Given: the band gap, density and mean nearest-neighbour distance of 9 crystals that contain lutetium, as calculated with PBEsol in VASP. The formula alone fixes the mean atomic mass, so it is not a result of the calculations.

| crystal | band gap (eV) | mean atomic mass (u) | density (g/cm³) | mean nearest-neighbour distance (Å) |
|---|---|---|---|---|
| LuGa2InO6 (R3) | 2.541 | 53 | 7.7 | 1.991 |
| Lu2YScO6 (P4/mmm) | 0.595 | 58 | 6.9 | 2.229 |
| LuZnCuAs2 (P3m1) | 0.000 | 91 | 8.2 | 2.522 |
| LuSc3Os8 (P3m1) | 0.000 | 153 | 15.4 | 2.692 |
| LuScBiP (P2/m) | 0.000 | 115 | 8.3 | 2.767 |
| EuLuCl6 (P-6) | 0.000 | 67 | 4.8 | 2.769 |
| Na2LiLu3Rh3Sb3 (Imm2) | 0.212 | 104 | 9.6 | 2.830 |
| LiLu2Pt (Heusler) | 0.000 | 138 | 11.7 | 2.942 |
| LuTlTe2 (R-3m) | 0.233 | 159 | 8.2 | 3.105 |

The density ranges from 4.8 g/cm³ for EuLuCl6 to 15.4 g/cm³ for LuSc3Os8. Where the density is higher, the mean atomic mass tends to be higher as well.

An exception: Na2LiLu3Rh3Sb3 has a higher density than LuTlTe2 (9.6 g/cm³ against 8.2 g/cm³), and still its mean atomic mass of 104 u is lower than that of LuTlTe2, 159 u. Compare the volumes per atom: 32.0 Å³ for LuTlTe2, 18.1 Å³ for Na2LiLu3Rh3Sb3. The extra room taken by each atom explains why LuTlTe2 is less dense despite its heavier atoms. Another exception follows from LuGa2InO6 and EuLuCl6. Although LuGa2InO6 has a higher density (7.7 g/cm³, against 4.8 g/cm³ for EuLuCl6), its mean atomic mass is lower: 53 u against 67 u. Although EuLuCl6 has heavier atoms than LuGa2InO6, its volume per atom is 23.2 Å³ against 11.3 Å³. As density is mean atomic mass over volume per atom, this makes EuLuCl6 the less dense. LuScBiP and LuTlTe2 nearly match in density (8.3 g/cm³, 8.2 g/cm³). In mean atomic mass they clearly do not (115 u, 159 u).